# Minimum direct gap, elastic constant C12 and Young's modulus for crystals that contain oxygen

This table collects 14 crystals that contain oxygen together with their minimum direct gap, elastic constant C12 and Young's modulus. The values come from calculations with rev-vdW-DF2, run in CP2K 2026.2.

| crystal | structure | minimum direct gap (eV) | C12 (GPa) | Young's modulus (GPa) |
|---|---|---|---|---|
| GeO2 | rutile | 1.041 | 133.0 | 318.0 |
| CaGeO3 | cubic perovskite | 1.181 | 96.6 | 285.8 |
| SrHfO3 | cubic perovskite | 4.197 | 76.7 | 263.8 |
| SrZrO3 | cubic perovskite | 3.618 | 73.2 | 237.5 |
| SrSnO3 | cubic perovskite | 1.420 | 68.1 | 220.7 |
| CaO | rock salt | 4.070 | 56.0 | 191.4 |
| WO2 | P6_3/mmc | 1.592 | 178.5 | 175.5 |
| CeO2 | fluorite | 1.950 | 96.3 | 174.2 |
| SrO | rock salt | 3.489 | 44.6 | 146.1 |
| HfO2 | CdI2 type | 4.995 | 84.7 | 126.3 |
| ZrO2 | CdI2 type | 4.337 | 79.7 | 89.6 |
| HfSiO4 | F-43m | 4.400 | 98.5 | 59.2 |
| SnSiO4 | F-43m | 2.721 | 96.5 | 31.8 |
| Rb2O | antifluorite | 2.027 | 8.1 | 25.9 |

The highest elastic constant C12 belongs to WO2 (178.5 GPa), and the lowest to Rb2O (8.1 GPa). For this set of crystals, there is no clear link between the elastic constant C12 and the minimum direct gap. A similar elastic constant C12 does not mean a similar minimum direct gap: CaGeO3 and HfSiO4 have 96.6 GPa and 98.5 GPa, but 1.181 eV and 4.400 eV.